### Crystals of space group P6_3/mmc compared by density and volume per atom

For 9 crystals of space group P6_3/mmc the table gives density and volume per atom. The numbers were calculated with PBE, run in the unnamed code. Mean atomic mass is read off the composition, so it is not a result of the runs.

```
crystal  density (g/cm³)  mean atomic mass (u)  volume per atom (Å³)
As3P                5.85                  63.9                  18.2
Al3C                2.67                  23.2                  14.4
Na2S                2.07                  26.0                  20.8
CdP3                3.02                  51.3                  28.2
KMo2                5.37                  77.0                  23.8
TiH3                3.48                  12.7                   6.1
CaInH3              3.72                  31.6                  14.1
SiC4                1.79                  15.2                  14.1
TiS2                2.96                  37.3                  21.0
```

Sort by volume per atom and the mean atomic mass mostly climbs along, though a few crystals step out of line. The trend fails for TiS2 and As3P. TiS2 leads in volume per atom, 21.0 Å³ to 18.2 Å³, and yet its mean atomic mass of 37.3 u is lower than the 63.9 u of As3P. The largest volume per atom belongs to CdP3, at 28.2 Å³, and the smallest volume per atom to TiH3, at 6.1 Å³.